For 8 crystals that contain aluminium, the density, formation energy and volume per atom were calculated with PET-OMat-S in UPET and collected in the table below. The mean atomic mass came from the formula alone and needed no calculation.

```
crystal,density (g/cm³),mean atomic mass (u),formation energy (eV/atom),volume per atom (Å³)
Sc2AlGa2N5 (R3m),5.30,32.6,-0.999,10.22
Ti3TaAl6Ni2 (P2/m),5.58,50.3,-0.433,14.97
MnAl2 (P4/mmm),3.77,36.3,-0.218,16.01
TiAlMo (P3m1),5.82,56.9,0.015,16.25
Al3Ag (I4/mmm),4.61,47.2,0.040,17.00
Zr3AlN (Cmcm),5.96,62.9,-1.020,17.54
LaAlNi (P-62m),6.13,74.9,-0.514,20.27
BaTiAl4Au4 (P4mm),8.69,108.1,-0.417,20.66
```

The largest volume per atom was calculated for BaTiAl4Au4, at 20.66 Å³, and the smallest volume per atom for Sc2AlGa2N5, at 10.22 Å³. The crystals with the larger volume per atom generally also had the higher mean atomic mass. An exception was MnAl2: its volume per atom of 16.01 Å³ was larger than the 14.97 Å³ of Ti3TaAl6Ni2, yet its mean atomic mass, 36.3 u, was lower than that of Ti3TaAl6Ni2, 50.3 u. With a volume per atom of 20.27 Å³, LaAlNi was close to BaTiAl4Au4 (20.66 Å³), but its mean atomic mass of 74.9 u differed clearly from the 108.1 u of BaTiAl4Au4.